### Computed maximum zone-centre phonon frequency without LO shift, elastic constant C13, elastic constant C11 and lattice parameter a of crystals of space group I-4m2 that contain antimony

The table lists maximum zone-centre phonon frequency without LO shift, elastic constant C13, elastic constant C11 and lattice parameter a for 15 crystals of space group I-4m2 that contain antimony, calculated at the PBE level with VASP.

| crystal | max. phonon at Γ, no LO shift (cm⁻¹) | C13 (GPa) | C11 (GPa) | a (Å) |
|---|---|---|---|---|
| AlIn2SbAs2 | 316.0 | 37 | 88 | 4.3713 |
| In5Sb3As2 | 194.6 | 31 | 73 | 4.5839 |
| Al3BiSb2 | 316.0 | 33 | 87 | 4.4633 |
| Al3Sb2As | 341.4 | 40 | 103 | 4.2999 |
| In3SbP2 | 285.6 | 38 | 88 | 4.3962 |
| In5Sb4As | 185.9 | 29 | 69 | 4.6497 |
| AlGa2SbAs2 | 343.5 | 39 | 111 | 4.1812 |
| GaIn2Sb3 | 191.7 | 29 | 70 | 4.5958 |
| Al2Ga3Sb2As3 | 348.3 | 39 | 108 | 4.2042 |
| AlIn2SbP2 | 363.2 | 42 | 104 | 4.2548 |
| In3Sb2P | 260.2 | 32 | 76 | 4.5291 |
| Al3SbAs2 | 357.8 | 44 | 114 | 4.1755 |
| Al2GaSbAs2 | 355.9 | 42 | 111 | 4.1795 |
| Al3Sb2P | 373.6 | 42 | 109 | 4.2398 |
| AlGa4Sb5 | 318.2 | 32 | 88 | 4.4081 |

In general, the elastic constant C11 is lower where the lattice parameter a is larger. Al3Sb2P and Al2Ga3Sb2As3 go against this tendency: Al3Sb2P has the larger lattice parameter a (4.2398 Å against 4.2042 Å), yet its elastic constant C11 is higher (109 GPa against 108 GPa). Averaged over the 10 crystals that contain aluminium, the elastic constant C11 is 102 GPa, compared with 75 GPa for the rest. Among these crystals, the highest elastic constant C11 belongs to Al3SbAs2 and the lowest elastic constant C11 to In5Sb4As.